For 10 crystals that contain cobalt, the table gives the Young's modulus, Poisson's ratio and elastic constant C11 as calculated with PET-OMat-S in UPET 0.3.1.

```
crystal,structure,Young's modulus (GPa),Poisson's ratio,C11 (GPa)
SrCoF6,R-3m,42.1,0.361,59
AlFeCoNi,P4mm,154.7,0.339,183
TiCo2Mo,Heusler,108.6,0.396,192
Mg5Co9P7,P-6,170.1,0.311,239
HfFeCo3Ni3,P4mm,205.8,0.302,243
CoCu,P4/nmm,179.9,0.315,277
CoPt3,Cu3Au type,214.8,0.334,291
Co3Cu,P-6m2,199.1,0.307,294
NbCo2Rh,P4/mmm,315.7,0.263,340
Co6WMo,P-6m2,335.1,0.270,433
```

In general, the Poisson's ratio is lower for crystals whose Young's modulus is higher. Against this tendency, CoPt3 has a higher Young's modulus than Mg5Co9P7 (214.8 GPa and 170.1 GPa) and still a higher Poisson's ratio (0.334 and 0.311). In the table, the highest Poisson's ratio belongs to TiCo2Mo (0.396) and the lowest Poisson's ratio to NbCo2Rh (0.263).